Results for films with (001) faces: mean nearest-neighbour distance and surface energy

With UPET, the mean nearest-neighbour distance and surface energy were computed at the PET-OMat-S level for 9 films with (001) faces, which are collected in the following table.

| crystal | crystal structure | film | mean nearest-neighbour distance (Å) | surface energy (J/m²) |
|---|---|---|---|---|
| AuTeI(001) | P2_1/c | 14.3 Å | 2.67 | 0.1 |
| YSb(001) | rock salt | 18.3 Å | 3.07 | 0.5 |
| InN(001) | rock salt | 11.8 Å | 2.33 | 0.7 |
| ScAg2(001) | I4/mmm | 13.5 Å | 2.93 | 1.2 |
| Fe2CoNi(001) | Cmcm | 4.1 Å | 2.37 | 2.0 |
| V(001) | bcc | 8.9 Å | 2.54 | 2.4 |
| Fe2Co(001) | Fmmm | 12.1 Å | 2.43 | 2.5 |
| FeB(001) | Cmcm | 7.4 Å | 1.94 | 3.0 |
| V2B3(001) | Cmcm | 7.5 Å | 1.92 | 3.6 |

A tendency is seen for the surface energy to be lower where the mean nearest-neighbour distance is larger. One deviation is found for V(001) and InN(001). The mean nearest-neighbour distance is 2.54 Å for V(001) and 2.33 Å for InN(001), while the surface energy is 2.4 J/m² and 0.7 J/m², so the surface energy of V(001) is higher despite its larger mean nearest-neighbour distance. The average surface energy differs between the 3 crystals that contain iron (2.5 J/m²) and the rest of the table (1.4 J/m²). At the upper end of the range of surface energy lies V2B3(001) with 3.6 J/m². At the lower end lies AuTeI(001) with 0.1 J/m².